Hydrogen interstitials compared by maximum gap near the Fermi level and defect formation energy

Below are 6 hydrogen interstitials with their maximum gap near the Fermi level and defect formation energy, all calculated with PBE+D3(BJ) using CP2K 2026.2.

| crystal | crystal structure | defect | max. gap near the Fermi level (eV) | defect formation energy (eV) |
|---|---|---|---|---|
| Pb2I3Cl | P3m1 | H interstitial, cell of 37 atoms | 1.721 | 2.15 |
| Ga4TeSe2S | P3m1 | H interstitial, cell of 33 atoms | 0.261 | 1.74 |
| Ga8Se7S | P3m1 | H interstitial, cell of 49 atoms | 0.688 | 1.50 |
| Sb8Se5S7 | Pm | H interstitial, cell of 41 atoms | 0.852 | 0.70 |
| SnSeS | P3m1 | H interstitial, cell of 37 atoms | 0.637 | 0.53 |
| In2CdO4 | spinel | H interstitial, cell of 29 atoms | 0.722 | 0.48 |

The maximum gap near the Fermi level gives no clear guide to the defect formation energy here. Of these, the H interstitial in Pb2I3Cl has the highest defect formation energy (2.15 eV) and the H interstitial in In2CdO4 the lowest defect formation energy (0.48 eV).

The defects are neutral, and their energies are for atoms exchanged with the pure elements.